## Results for films that contain sulfur: ionisation energy, band gap and electron affinity

Here we collect ionisation energy, band gap and electron affinity of 11 films that contain sulfur, each value calculated with LDA using VASP 6.6.1. The structures come from an earlier relaxation with PBE, a different method from the one used here.

| crystal | crystal structure | film | ionisation energy (eV) | band gap (eV) | electron affinity (eV) |
|---|---|---|---|---|---|
| Y4CdAs4S(11-20) | R3m | 9.0 Å | 4.69 | 1.067 | 3.62 |
| In2S3(0001) | R-3c | 6.0 Å | 6.17 | 1.096 | 5.07 |
| Cd3SeS2(11-20) | P3m1 | 6.4 Å | 6.05 | 1.506 | 4.54 |
| AgGaS2(110) | – | 8 Å, S at the surface | 6.19 | 1.525 | 4.66 |
| Pb2SeS(11-20) | R-3m | 8.6 Å | 4.94 | 1.155 | 3.78 |
| SnS(110) | Pnma | 7.6 Å | 5.38 | 1.028 | 4.36 |
| CdBiS2Br(100) | C2/m | 13.2 Å | 5.35 | 0.714 | 4.63 |
| CdS(110) | zinc blende | 14.6 Å | 6.18 | 1.233 | 4.95 |
| Si2SO3(0001) | – | 7 Å, S at the surface | 7.27 | 2.629 | 4.65 |
| Al2CS(11-20) | P3m1 | 3.5 Å | 5.49 | 1.726 | 3.77 |
| In2CS(11-20) | R3m | 11.5 Å | 5.05 | 0.261 | 4.79 |

- The table shows the ionisation energy mostly following the band gap: larger band gap, higher ionisation energy.
- Pb2SeS(11-20) and SnS(110) do not fit the tendency. With the larger band gap (1.155 eV against 1.028 eV), Pb2SeS(11-20) still has the lower ionisation energy (4.94 eV against 5.38 eV).
- The ionisation energy is highest for Si2SO3(0001) (7.27 eV) and lowest for Y4CdAs4S(11-20) (4.69 eV).